Calculated formation energy and band gap of crystals that contain cadmium

For each of 9 crystals that contain cadmium, the table gives the formation energy and band gap as calculated with PBEsol in VASP. Band gaps calculated with PBEsol are usually smaller than measured ones. Not all of the crystals considered here are necessarily obtainable in practice, as calculations of this kind cannot show that. Some are purely hypothetical.

```
crystal            formation energy (eV/atom)  band gap (eV)
LiCd (R-3m)                           -0.1641          0.000
Cd3HgTe3Se (R3m)                      -0.3418          0.000
Cd2SnTeS2 (Imm2)                      -0.3891          0.000
Mg2CdGeO4 (Cm)                        -1.6721          0.260
Cd4TeS3 (P-4m2)                       -0.5340          0.481
Cd3Te2S (Imm2)                        -0.4395          0.485
CdSnO2 (Cm)                           -1.2538          0.874
Zn5CdSe2S4 (P3m1)                     -0.7168          1.330
MgZn2CdSi2O8 (C2)                     -2.2155          2.548
```

The values of formation energy span the interval between MgZn2CdSi2O8, with -2.2155 eV/atom, and LiCd, with -0.1641 eV/atom. Crystals with a larger band gap tend to have a lower formation energy. Compare Cd3Te2S with Mg2CdGeO4: the band gap is 0.485 eV for Cd3Te2S and 0.260 eV for Mg2CdGeO4, so larger for Cd3Te2S, whereas the formation energy of Cd3Te2S, -0.4395 eV/atom, is higher than that of Mg2CdGeO4, -1.6721 eV/atom.